# The density, volume per atom and formation energy of crystals that contain hafnium

For 20 crystals that contain hafnium, we collect here the density, volume per atom and formation energy as calculated with PBE using CP2K 2026.2. The mean atomic mass in the table requires no calculation, since it follows from the formula.

```json
[
  {"crystal": "KLaHf2O6", "structure": "Fm-3m", "mean atomic mass (u)": 63, "density (g/cm³)": 7.55, "volume per atom (Å³)": 13.9, "formation energy (eV/atom)": -3.240},
  {"crystal": "HfNbWC3", "structure": "P3m1", "mean atomic mass (u)": 82, "density (g/cm³)": 12.12, "volume per atom (Å³)": 11.2, "formation energy (eV/atom)": -0.553},
  {"crystal": "ZrHf2Ti3C2N4", "structure": "Amm2", "mean atomic mass (u)": 56, "density (g/cm³)": 8.38, "volume per atom (Å³)": 11.1, "formation energy (eV/atom)": -1.531},
  {"crystal": "Hf4PtSi3", "structure": "Pm", "mean atomic mass (u)": 124, "density (g/cm³)": 11.51, "volume per atom (Å³)": 17.9, "formation energy (eV/atom)": -0.873},
  {"crystal": "NaLaZrHfO6", "structure": "I-4", "mean atomic mass (u)": 53, "density (g/cm³)": 6.46, "volume per atom (Å³)": 13.6, "formation energy (eV/atom)": -3.226},
  {"crystal": "Hf2S", "structure": "P6_3/mmc", "mean atomic mass (u)": 130, "density (g/cm³)": 11.05, "volume per atom (Å³)": 19.5, "formation energy (eV/atom)": -1.081},
  {"crystal": "ZrHf2NbPb4O12", "structure": "I4/mmm", "mean atomic mass (u)": 78, "density (g/cm³)": 9.07, "volume per atom (Å³)": 14.3, "formation energy (eV/atom)": -2.399},
  {"crystal": "HfO2", "structure": "P2_1/c", "mean atomic mass (u)": 70, "density (g/cm³)": 10.16, "volume per atom (Å³)": 11.5, "formation energy (eV/atom)": -3.617},
  {"crystal": "Hf3Ru2", "structure": "P6_3/m", "mean atomic mass (u)": 148, "density (g/cm³)": 12.35, "volume per atom (Å³)": 19.8, "formation energy (eV/atom)": -0.264},
  {"crystal": "ZrHf2TiSi4", "structure": "Pmm2", "mean atomic mass (u)": 76, "density (g/cm³)": 7.34, "volume per atom (Å³)": 17.2, "formation energy (eV/atom)": -0.497},
  {"crystal": "ZrHfSn2Pb4O12", "structure": "Amm2", "mean atomic mass (u)": 76, "density (g/cm³)": 8.70, "volume per atom (Å³)": 14.6, "formation energy (eV/atom)": -1.854},
  {"crystal": "Hf5Ti5Nb2", "structure": "Pm", "mean atomic mass (u)": 110, "density (g/cm³)": 9.28, "volume per atom (Å³)": 19.7, "formation energy (eV/atom)": 0.026},
  {"crystal": "ZrHf3N4", "structure": "C2/m", "mean atomic mass (u)": 85, "density (g/cm³)": 12.15, "volume per atom (Å³)": 11.7, "formation energy (eV/atom)": -1.889},
  {"crystal": "ZrHfSO3", "structure": "Amm2", "mean atomic mass (u)": 58, "density (g/cm³)": 6.53, "volume per atom (Å³)": 14.8, "formation energy (eV/atom)": -2.905},
  {"crystal": "ZrHf2TiO8", "structure": "P-42m", "mean atomic mass (u)": 52, "density (g/cm³)": 7.96, "volume per atom (Å³)": 10.8, "formation energy (eV/atom)": -3.391},
  {"crystal": "Hf2TiSi3", "structure": "P-3m1", "mean atomic mass (u)": 82, "density (g/cm³)": 7.43, "volume per atom (Å³)": 18.2, "formation energy (eV/atom)": -0.596},
  {"crystal": "HfGeO4", "structure": "P-42_1m", "mean atomic mass (u)": 53, "density (g/cm³)": 7.75, "volume per atom (Å³)": 11.3, "formation energy (eV/atom)": -2.473},
  {"crystal": "HfTiO4", "structure": "P2_1", "mean atomic mass (u)": 48, "density (g/cm³)": 7.47, "volume per atom (Å³)": 10.8, "formation energy (eV/atom)": -3.285},
  {"crystal": "Hf2Nb3CN4", "structure": "Immm", "mean atomic mass (u)": 70, "density (g/cm³)": 10.30, "volume per atom (Å³)": 11.3, "formation energy (eV/atom)": -1.261},
  {"crystal": "ScHf5", "structure": "P-62m", "mean atomic mass (u)": 156, "density (g/cm³)": 11.36, "volume per atom (Å³)": 22.8, "formation energy (eV/atom)": -0.008}
]
```

Looking down the table, the crystals with a larger volume per atom mostly show a higher mean atomic mass as well. Not every crystal follows this pattern. Compare ZrHfSO3 and HfNbWC3, whose volume per atom values are 14.8 Å³ and 11.2 Å³, respectively. Although the volume per atom of ZrHfSO3 is larger, its mean atomic mass (58 u) is lower than that of HfNbWC3 (82 u). On average, the volume per atom comes to 11.2 Å³ for the 3 crystals that contain carbon and to 15.4 Å³ for the others.